The table below gives the density and formation energy of 9 crystals that contain germanium, calculated with PET-MAD-S 1.6 in UPET. Unlike the other columns, the mean atomic mass is taken from the formula rather than from the calculations.

```
crystal      structure  density (g/cm³)  formation energy (eV/atom)  mean atomic mass (u)
SiGeSn2           C222              6.2                        0.38                  84.5
SiGe2P4         P2_1/m              3.1                        0.19                  42.5
WGe2            I4/mmm             12.1                        0.13                 109.7
Si3Ge5              Cm              4.3                        0.02                  55.9
WMoSi2Ge2         Amm2              9.4                       -0.15                  80.2
Ge2SiN4            R3m              5.9                       -0.39                  32.8
Ti2SiGe3            C2              6.2                       -0.42                  57.0
Hf2Ti2Si3Ge         Pm              7.8                       -0.77                  76.2
Zr4HgGeC2        P-6m2              7.9                       -0.84                  82.8
```

- Crystals with a higher mean atomic mass tend, on the whole, to have a higher density as well.
- An exception can be seen in SiGeSn2, whose mean atomic mass (84.5 u) is higher than that of WMoSi2Ge2 (80.2 u), while its density (6.2 g/cm³) is lower than that of WMoSi2Ge2 (9.4 g/cm³).
- Density is the mean atomic mass over the volume per atom. For SiGeSn2 the mean atomic mass is the larger, but so is the volume per atom, 22.598 Å³ against 14.144 Å³ for WMoSi2Ge2, and the volume wins. That is why SiGeSn2 is the less dense crystal.